Calculations with PET-OMAD-S in UPET supplied the surface energy and mean nearest-neighbour distance shown below for 13 films with (11-20) faces.

```
crystal	crystal structure	film	surface energy (J/m²)	mean nearest-neighbour distance (Å)
CdGeAsP(11-20)	R3m	8.2 Å	0.5	2.3630
ZnCdHgTe3(11-20)	P3m1	9.0 Å	0.2	2.6854
Ge3TeSeS(11-20)	P3m1	4.0 Å	0.2	2.5341
Al3GaPN3(11-20)	P3m1	6.6 Å	1.1	1.9006
ZrTaC2(11-20)	R-3m	4.8 Å	3.7	2.1751
CuScO2(11-20)	P6_3/mmc	6.5 Å	1.0	1.8536
BeCdTeSe(11-20)	P3m1	8.3 Å	0.3	2.3354
BeGeAs2(11-20)	R3m	5.7 Å	0.8	2.2725
Ba2N(11-20)	R-3m	9.9 Å	0.2	2.5288
Ga2BiSb(11-20)	R3m	9.0 Å	0.4	2.6698
AlGa2As2P(11-20)	P3m1	6.0 Å	0.8	2.3911
Pb2SeS(11-20)	R-3m	4.3 Å	0.3	2.7318
In3Au2Sn(11-20)	R3m	4.6 Å	0.6	2.8200
```

On the whole, the surface energy is lower where the mean nearest-neighbour distance is larger. Compared with Ba2N(11-20), In3Au2Sn(11-20) has the larger mean nearest-neighbour distance (2.8200 Å against 2.5288 Å) and yet the higher surface energy (0.6 J/m² against 0.2 J/m²). The mean nearest-neighbour distance ranges from 1.8536 Å for CuScO2(11-20) to 2.8200 Å for In3Au2Sn(11-20).